Crystals of four elements: calculated Poisson's ratio, elastic constant C12 and formation energy

For 11 crystals of four elements we calculated the Poisson's ratio, elastic constant C12 and formation energy with PBEsol, using GPAW. The results are collected in the table below.

| crystal | structure | Poisson's ratio | C12 (GPa) | formation energy (eV/atom) |
|---|---|---|---|---|
| AlCoNiRu | F-43m | 0.3492 | 203.2 | −0.146 |
| CaMgGe2O6 | R-3 | 0.2633 | 84.7 | −2.290 |
| Ba2ZrHfO6 | P4/mmm | 0.2432 | 82.8 | −3.395 |
| KLaZr2O6 | P4/mmm | 0.2776 | 69.4 | −3.279 |
| Zn2BeSeS2 | P3m1 | 0.2974 | 51.6 | −0.799 |
| Mg3HgSe2S2 | P3m1 | 0.3664 | 46.4 | −1.014 |
| Zn2HgTe2Se | I-4m2 | 0.3246 | 27.7 | −0.373 |
| GaIn2SbAs2 | I-4m2 | 0.2937 | 27.7 | −0.152 |
| Ge2SnSe2S | P3m1 | 0.2338 | 24.9 | −0.320 |
| KSn2AsBr2 | P-6m2 | 0.3177 | 22.0 | −0.780 |
| KLiZnTe2 | I-4m2 | 0.2962 | 7.0 | −0.819 |

Comparing the elastic constant C12 column with the formation energy column, we find no clear pattern between the two. Of the crystals listed, AlCoNiRu has the highest elastic constant C12 (203.2 GPa) and KLiZnTe2 has the lowest elastic constant C12 (7.0 GPa).